Calculated electron affinity, ionisation energy and band gap of films with (100) faces

This table gives calculated electron affinity, ionisation energy and band gap for 9 films with (100) faces. The calculations used revPBE and were run in GPAW 26.7.0. Structural relaxation preceded the calculations and was carried out with PBEsol.

| crystal | crystal structure | film | electron affinity (eV) | ionisation energy (eV) | band gap (eV) |
|---|---|---|---|---|---|
| SrBrF(100) | P4/nmm | 4.2 Å | 2.02 | 6.963 | 4.945 |
| SiO2(100) | rutile | 10.5 Å | 3.58 | 8.280 | 4.696 |
| ZrTiO4(100) | C2/m | 6.1 Å | 3.93 | 7.492 | 3.567 |
| TiO2(100) | P4_2/mnm | 4.6 Å | 4.58 | 7.827 | 3.245 |
| Li3Al2GaO6(100) | C2/m | 13.0 Å | 2.30 | 4.838 | 2.538 |
| Ga2O3(100) | C2/m | 6.0 Å | 4.57 | 6.912 | 2.342 |
| BaSrTiO4(100) | I4mm | 9.8 Å | 1.79 | 3.556 | 1.762 |
| AlGaS3(100) | C2/m | 15.1 Å | 5.13 | 6.250 | 1.116 |
| Si3GeSn2(100) | Imm2 | 6.2 Å, H-capped | 3.48 | 4.564 | 1.082 |

Among these crystals, SrBrF(100) shows the largest band gap (4.945 eV), while Si3GeSn2(100) shows the smallest (1.082 eV). There is a general tendency for the ionisation energy to be higher when the band gap is larger. The tendency does not hold for SrBrF(100) and TiO2(100): SrBrF(100) has the larger band gap of the two, 4.945 eV against 3.245 eV, but its ionisation energy, 6.963 eV, is lower than that of TiO2(100), 7.827 eV. For the 3 crystals that contain gallium, the mean band gap comes to 1.999 eV, whereas the other crystals average 3.216 eV.